Phosphorus-doped crystals and their calculated substitution energy and maximum gap near the Fermi level

PBE+D3(BJ) calculations with GPAW were performed for 13 phosphorus-doped crystals, and the resulting substitution energy and maximum gap near the Fermi level are given in the table.

\begin{tabular}{lrrrr}
\hline
crystal & crystal structure & defect & substitution energy (eV) & max. gap near the Fermi level (eV) \\
\hline
W4SeS7 & Cm & P-doped, cell of 24 atoms & 1.8 & 0.557 \\
SnSeS & P3m1 & P-doped, cell of 27 atoms & 1.8 & 0.353 \\
ZrHfSeS3 & Pm & P-doped, cell of 24 atoms & 2.6 & 0.387 \\
WSeS & C2/m & P-doped, cell of 24 atoms & 1.2 & 0.565 \\
WS2 & P6\_3/mmc & P-doped, +2\% biaxial strain in the (0001) plane, cell of 24 atoms & 1.7 & 0.411 \\
WMoSe4 & Pmma & P-doped, cell of 24 atoms & 1.2 & 0.418 \\
ZrS2 & CdI2 type & P-doped, cell of 27 atoms & 2.6 & 0.336 \\
Ti2CO2 & I-4m2 & P-doped, cell of 25 atoms & -1.4 & 0.919 \\
W3MoSe4S4 & P-6m2 & P-doped, cell of 36 atoms & 1.3 & 0.438 \\
W3MoSe2S6 & Pm & P-doped, cell of 24 atoms & 1.6 & 0.612 \\
SbSeI & Pnma & P-doped, cell of 24 atoms & 1.6 & 1.091 \\
MoSe2 & P6\_3/mmc & P-doped, cell of 24 atoms & 1.2 & 0.332 \\
Sc2BiSbTe2Se4 & P1 & P-doped, cell of 30 atoms & 0.7 & 0.246 \\
\hline
\end{tabular}

No clear relation between maximum gap near the Fermi level and substitution energy is apparent in this set. The largest maximum gap near the Fermi level is found for P-doped SbSeI (1.091 eV), the smallest for P-doped Sc2BiSbTe2Se4 (0.246 eV).